Effective hole mass and minimum direct gap of crystals that contain nitrogen

We calculated the effective hole mass and minimum direct gap of 14 crystals that contain nitrogen with PBEsol, using Quantum ESPRESSO. The results are shown in the table below.

```json
[
  {"crystal": "Al2PN", "structure": "Pmc2_1", "hole mass (mₑ)": 0.441, "minimum direct gap (eV)": 0.633},
  {"crystal": "Ga3InN4", "structure": "Pm", "hole mass (mₑ)": 0.334, "minimum direct gap (eV)": 0.954},
  {"crystal": "Al2GaInN4", "structure": "R3m", "hole mass (mₑ)": 0.535, "minimum direct gap (eV)": 1.016},
  {"crystal": "ScN", "structure": "P6_3/mmc", "hole mass (mₑ)": 0.334, "minimum direct gap (eV)": 1.065},
  {"crystal": "YGaN2", "structure": "I4_1/amd", "hole mass (mₑ)": 0.529, "minimum direct gap (eV)": 1.557},
  {"crystal": "Sc5AlN6", "structure": "R32", "hole mass (mₑ)": 0.382, "minimum direct gap (eV)": 1.584},
  {"crystal": "Al2BAsN4", "structure": "Cm", "hole mass (mₑ)": 0.979, "minimum direct gap (eV)": 1.754},
  {"crystal": "Ga3AlN4", "structure": "R3m", "hole mass (mₑ)": 0.456, "minimum direct gap (eV)": 2.128},
  {"crystal": "GaAlN2", "structure": "P4/nmm", "hole mass (mₑ)": 0.689, "minimum direct gap (eV)": 2.221},
  {"crystal": "ScAl2InN4", "structure": "R-3m", "hole mass (mₑ)": 0.693, "minimum direct gap (eV)": 2.307},
  {"crystal": "Al6GaInN8", "structure": "Pm", "hole mass (mₑ)": 0.878, "minimum direct gap (eV)": 2.430},
  {"crystal": "GaAlN2", "structure": "Pca2_1", "hole mass (mₑ)": 0.614, "minimum direct gap (eV)": 2.977},
  {"crystal": "SrCN2", "structure": "R-3m", "hole mass (mₑ)": 0.868, "minimum direct gap (eV)": 4.202},
  {"crystal": "NaN3", "structure": "R-3m", "hole mass (mₑ)": 2.232, "minimum direct gap (eV)": 4.427}
]
```

Comparing any two crystals in the table, the one with the larger effective hole mass will usually have the larger minimum direct gap too. This is a general pattern rather than a rule without exceptions. One exception is given by Al2BAsN4 and GaAlN2 (Pca2_1), with values of effective hole mass of 0.979 mₑ and 0.614 mₑ and values of minimum direct gap of 1.754 eV and 2.977 eV. Here the crystal with the larger effective hole mass, Al2BAsN4, has the smaller minimum direct gap. Let us look at one more case that does not follow the pattern. For Al2GaInN4 the effective hole mass is 0.535 mₑ and for Sc5AlN6 it is 0.382 mₑ, so Al2GaInN4 has the larger effective hole mass. Even so, its minimum direct gap of 1.016 eV is smaller than the value of 1.584 eV for Sc5AlN6. It is instructive to compare Al6GaInN8 with SrCN2. Their effective hole mass is almost the same (0.878 mₑ and 0.868 mₑ), yet the minimum direct gap is 2.430 eV for Al6GaInN8 and 4.202 eV for SrCN2.